Computed density of states near the Fermi level and energy above the bulk for sheets that contain phosphorus

The table below lists the density of states near the Fermi level and energy above the bulk of 8 sheets that contain phosphorus, as calculated with PBE+D3(BJ) in VASP 6.6.1.

```
crystal,form,DOS within 0.2 eV of the Fermi level (states/eV per atom),energy above the bulk (J/m²)
Hg2PI,3 layers,0.075,0.3
HgPBr,5 layers,0.129,0.4
TaPC2,2 layers,0.261,0.5
PtPI,4 layers,0.373,0.8
Ge2P2Te,2 layers,0.403,0.7
ScNbPS2,single layer,0.426,0.6
WPI,2 layers,0.497,1.4
VPBr,4 layers,0.856,0.7
```

In general, crystals with a higher energy above the bulk also have a higher density of states near the Fermi level, although the relation is not strict. This does not hold for PtPI and ScNbPS2. The energy above the bulk is 0.8 J/m² for PtPI and 0.6 J/m² for ScNbPS2, whereas the density of states near the Fermi level is 0.373 states/eV per atom for PtPI and 0.426 states/eV per atom for ScNbPS2, so that the density of states near the Fermi level of PtPI is lower. The density of states near the Fermi level ranges from 0.075 states/eV per atom for Hg2PI to 0.856 states/eV per atom for VPBr.